Listed are 7 crystals of the CsCl type together with their lattice parameter a and degree of spin polarisation near the Fermi level. The numbers come from calculations with LDA, run in VASP.

| crystal | a (Å) | degree of spin polarisation (%) |
|---|---|---|
| CoSn | 3.075 | 44 |
| ErCd | 3.641 | 89 |
| FeNi | 2.768 | 81 |
| TmHg | 3.614 | 89 |
| TmCd | 3.638 | 88 |
| TmZn | 3.443 | 89 |
| MnPt | 3.015 | 33 |

Crystals with a higher degree of spin polarisation near the Fermi level tend to have a larger lattice parameter a as well, though the trend has exceptions. The trend does not hold for TmZn compared with TmCd. Although TmZn has the higher degree of spin polarisation near the Fermi level, 89 % against 88 %, its lattice parameter a of 3.443 Å is smaller than the 3.638 Å of TmCd. Along the series TmZn 89 %, TmCd 88 %, TmHg 89 %, only one element changes, moving down a group of the periodic table, but the degree of spin polarisation near the Fermi level neither rises nor falls all the way. The 3 crystals that contain thulium have a mean degree of spin polarisation near the Fermi level of 89 %. The others average 62 %.